The table lists the maximum gap near the Fermi level and maximum atomic spin moment of 7 point defects in crystals that contain oxygen, calculated with PBE in Quantum ESPRESSO. The calculations used structures relaxed at the r2SCAN level.

```
crystal     crystal structure                               defect  max. gap near the Fermi level (eV)  max. spin moment of an atom (μB)
ZrO2                 P4_2/nmc            P-doped, cell of 24 atoms                                1.57                             0.300
Ba3Ti2SnO9               Cmm2                              5.56% N                                1.67                             0.625
GeO2                 P4_2/mnm         Ge vacancy, cell of 23 atoms                                1.87                             0.509
Y2TaNbO8                   P2                              12.5% N                                2.11                             0.493
ZrHfO4                  P-4m2         Hf vacancy, cell of 23 atoms                                2.73                             0.672
LaYNb2O8                   C2                               25% Zr                                3.65                             0.189
NaLaZr2O6                Imm2  Na-on-La antisite, cell of 40 atoms                                3.80                             0.305
```

Within this table, maximum gap near the Fermi level does not follow maximum atomic spin moment in any evident way. Among the listed crystals, maximum gap near the Fermi level is largest for the Na-on-La antisite in NaLaZr2O6 (3.80 eV) and smallest for P-doped ZrO2 (1.57 eV). P-doped ZrO2 and the Na-on-La antisite in NaLaZr2O6 have nearly equal maximum atomic spin moment (0.300 μB and 0.305 μB) but clearly different maximum gap near the Fermi level (1.57 eV and 3.80 eV).